In the following table, 6 crystals that contain phosphorus are compared by their effective electron mass, effective hole mass and band gap, as calculated with PBEsol+SOC in GPAW 26.7.0. The crystal structures were relaxed beforehand with PBE.

```json
[
  {"crystal": "Ga4As3P (Amm2)", "electron mass (mₑ)": 0.03, "hole mass (mₑ)": 0.06, "band gap (eV)": 0.332},
  {"crystal": "Ga3AsP2 (Imm2)", "electron mass (mₑ)": 0.07, "hole mass (mₑ)": 0.14, "band gap (eV)": 0.992},
  {"crystal": "Al4As3P (Amm2)", "electron mass (mₑ)": 0.30, "hole mass (mₑ)": 0.24, "band gap (eV)": 1.128},
  {"crystal": "GaBP2 (R3m)", "electron mass (mₑ)": 0.32, "hole mass (mₑ)": 0.26, "band gap (eV)": 0.353},
  {"crystal": "AlB2SbP2 (P3m1)", "electron mass (mₑ)": 0.36, "hole mass (mₑ)": 0.28, "band gap (eV)": 0.377},
  {"crystal": "Mg2SiSnP4 (I-4)", "electron mass (mₑ)": 0.51, "hole mass (mₑ)": 0.37, "band gap (eV)": 1.550}
]
```

- Among these crystals, Mg2SiSnP4 shows the largest effective hole mass (0.37 mₑ), while Ga4As3P shows the smallest (0.06 mₑ).
- Without exception, sorting the crystals by effective electron mass gives the same order as sorting them by effective hole mass.
- A mean effective hole mass of 0.15 mₑ is found for the 3 crystals that contain arsenic, against 0.30 mₑ for all others in the table.